Values of mean nearest-neighbour distance, density and band gap are given for 9 crystals that contain sulfur. All were calculated with HSE06+D3 in VASP.

| crystal | structure | mean nearest-neighbour distance (Å) | density (g/cm³) | band gap (eV) |
|---|---|---|---|---|
| SO2 | Aea2 | 1.42 | 1.9 | 4.542 |
| CS14 | R-3m | 1.94 | 1.8 | 3.632 |
| AlGePS | P3m1 | 2.32 | 3.0 | 1.724 |
| SnS2 | P2_1/c | 2.40 | 3.4 | 3.054 |
| ZrTiS4 | C2/m | 2.45 | 3.5 | 1.132 |
| Mg2In2Te2S3 | P-3m1 | 2.56 | 4.4 | 2.012 |
| Zr3SeS5 | R3 | 2.57 | 4.0 | 1.678 |
| Zr2Sn2SeS7 | P3m1 | 2.57 | 4.2 | 1.476 |
| Bi6Te3Se4S2 | C2/m | 2.86 | 7.3 | 1.535 |

Crystals with a larger mean nearest-neighbour distance tend to have a higher density. The tendency does not hold in every case. Compare Zr3SeS5 and Mg2In2Te2S3: the former has the larger mean nearest-neighbour distance (2.57 Å against 2.56 Å), but its density is lower (4.0 g/cm³ against 4.4 g/cm³). The mean nearest-neighbour distance is largest for Bi6Te3Se4S2 (2.86 Å) and smallest for SO2 (1.42 Å).